The table below gives formation energy and mean nearest-neighbour distance for 12 crystals of space group P3m1, calculated with PBEsol using GPAW 26.7.0. No calculation went into the mean atomic mass. It is derived from the formula of each crystal.

<table>
<tr><th>crystal</th><th>mean atomic mass (u)</th><th>formation energy (eV/atom)</th><th>mean nearest-neighbour distance (Å)</th></tr>
<tr><td>CaInAs</td><td>76.6</td><td>-0.66</td><td>2.80</td></tr>
<tr><td>Cd3Te2Se</td><td>111.9</td><td>-0.43</td><td>2.71</td></tr>
<tr><td>AlIn2SbP2</td><td>73.4</td><td>-0.19</td><td>2.51</td></tr>
<tr><td>Hg3Te2S</td><td>148.2</td><td>-0.15</td><td>2.68</td></tr>
<tr><td>Al2GaSb3</td><td>81.5</td><td>-0.13</td><td>2.66</td></tr>
<tr><td>AlGaTlSb3</td><td>111.1</td><td>-0.01</td><td>2.69</td></tr>
<tr><td>AgAu6Sn5</td><td>156.9</td><td>0.03</td><td>2.86</td></tr>
<tr><td>Ge5Sn</td><td>80.3</td><td>0.04</td><td>2.49</td></tr>
<tr><td>Cu2AgAu</td><td>108.0</td><td>0.07</td><td>2.60</td></tr>
<tr><td>Si11Pb</td><td>43.0</td><td>0.12</td><td>2.37</td></tr>
<tr><td>Si3Ge5Sn3C</td><td>68.0</td><td>0.27</td><td>2.38</td></tr>
<tr><td>Ge5C</td><td>62.5</td><td>0.43</td><td>2.23</td></tr>
</table>

The formation energy and the mean nearest-neighbour distance mostly move in opposite directions: a higher formation energy usually comes with a smaller mean nearest-neighbour distance. AgAu6Sn5 and AlIn2SbP2 are an example where the tendency fails: the formation energy of AgAu6Sn5 is higher (0.03 eV/atom against -0.19 eV/atom), and still its mean nearest-neighbour distance, 2.86 Å, is larger than the 2.51 Å found for AlIn2SbP2. The highest formation energy here is that of Ge5C, 0.43 eV/atom, and the lowest is that of CaInAs, -0.66 eV/atom.

Some of the crystals listed exist only on paper. Calculations like these do not show which of them can be made.